Notes on crystals of space group I-4: volume per atom, formation energy and band gap

Calculations with rev-vdW-DF2 in VASP 6.6.1 give the volume per atom, formation energy and band gap of 6 crystals of space group I-4. The table collects the results.

| crystal | volume per atom (Å³) | formation energy (eV/atom) | band gap (eV) |
|---|---|---|---|
| GaN5O14 | 12.5 | -0.4938 | 1.47 |
| CdCuAgGeTe4 | 30.6 | -0.1179 | 0.00 |
| ZnGa2S4 | 20.8 | -0.8439 | 2.26 |
| Mg2SiSnN4 | 12.4 | -0.8808 | 2.06 |
| LiCoPO4 | 11.9 | -1.9914 | 0.92 |
| Mg2SiSnSb4 | 32.8 | -0.0735 | 0.56 |

On the whole, the formation energy is higher where the volume per atom is larger. This is a tendency, not a law. Compare ZnGa2S4 and GaN5O14. The volume per atom of ZnGa2S4 is larger, at 20.8 Å³ against 12.5 Å³. Yet its formation energy is lower: -0.8439 eV/atom against -0.4938 eV/atom. The formation energy reaches its maximum for Mg2SiSnSb4 and its minimum for LiCoPO4. The two values are -0.0735 eV/atom and -1.9914 eV/atom.